We calculated the band gap, volume per atom and degree of spin polarisation near the Fermi level of 7 crystals that contain chlorine using PBE+D3(BJ) as implemented in VASP 6.6.1. The table below collects the values.

| crystal | band gap (eV) | volume per atom (Å³) | degree of spin polarisation (%) |
|---|---|---|---|
| VInAs2Cl2 (Amm2) | 0.000 | 25.027 | 18.00 |
| NbFeAs2Cl2 (P-6m2) | 0.000 | 17.883 | 23.85 |
| LiDyPCl (R3m) | 0.000 | 21.162 | 98.87 |
| VSbAs2Cl2 (P3m1) | 0.000 | 20.730 | 27.18 |
| MgCuBr3Cl (Cm) | 0.000 | 24.149 | 57.89 |
| CuCl2 (CdI2 type) | 0.000 | 19.567 | 98.28 |
| CuCl2 (R-3m) | 0.000 | 19.610 | 97.14 |

In this table, the degree of spin polarisation near the Fermi level and the volume per atom showed no clear relation to each other. At one end of the range was VInAs2Cl2, with a volume per atom of 25.027 Å³. At the other was NbFeAs2Cl2, with 17.883 Å³.